# Table of volume per atom, density and minimum direct gap for crystals of two elements

The following table holds the volume per atom, density and minimum direct gap of 8 crystals of two elements. Each value was obtained from a PBE+D3(BJ) calculation in Quantum ESPRESSO.

| crystal | volume per atom (Å³) | density (g/cm³) | minimum direct gap (eV) |
|---|---|---|---|
| CuI (zinc blende) | 26.5 | 6.0 | 1.240 |
| PbI2 (R-3m) | 41.6 | 6.1 | 2.187 |
| MgTe (zinc blende) | 32.9 | 3.8 | 2.530 |
| BiBr3 (C2/m) | 35.4 | 5.3 | 2.688 |
| GeO2 (I4/m) | 11.7 | 5.0 | 2.756 |
| MgO (P6_3/mmc) | 11.1 | 3.0 | 3.426 |
| Al2O3 (R-3) | 9.1 | 3.7 | 5.861 |
| SiO2 (P3_221) | 12.6 | 2.6 | 6.171 |

Where the density is higher, the minimum direct gap is usually smaller. Compare PbI2 with CuI. The density is 6.1 g/cm³ for PbI2 and 6.0 g/cm³ for CuI. The minimum direct gap, however, is 2.187 eV for PbI2 and 1.240 eV for CuI, so it is larger for PbI2. Among these crystals, PbI2 reaches the highest density. The crystal with the lowest density is SiO2.